Crystals of two elements and their minimum direct gaps

We calculated the minimum direct gaps of 13 crystals of two elements with PBEsol. The runs were done in FLEUR MaX-R8.1. The table shows the results. All structures had been relaxed with r2SCAN first. That is a different method from the one used here. Mean atomic mass is fixed by the formula. It is not an output of the calculations.

| crystal | minimum direct gap (eV) | mean atomic mass (u) |
|---|---|---|
| WO3 (P4/ncc) | 1.164 | 58.0 |
| InP (zinc blende) | 0.498 | 72.9 |
| AgBr (rock salt) | 2.379 | 93.9 |
| OsS2 (Pnnm) | 0.789 | 84.8 |
| Si7Ge (Pm) | 0.298 | 33.7 |
| ZnS (P6_3mc) | 2.051 | 48.7 |
| CdS (wurtzite) | 1.025 | 72.2 |
| SiGe (Imm2) | 1.013 | 50.4 |
| CaF2 (Pnnm) | 6.778 | 26.0 |
| HfC (P6_3mc) | 0.793 | 95.3 |
| ZnO (P4_2/mnm) | 0.717 | 40.7 |
| InP (wurtzite) | 0.555 | 72.9 |
| SiGe (zinc blende) | 1.621 | 50.4 |

The minimum direct gap is largest for CaF2 (6.778 eV) and smallest for Si7Ge (0.298 eV). The mean atomic mass varies without a clear pattern as the minimum direct gap changes.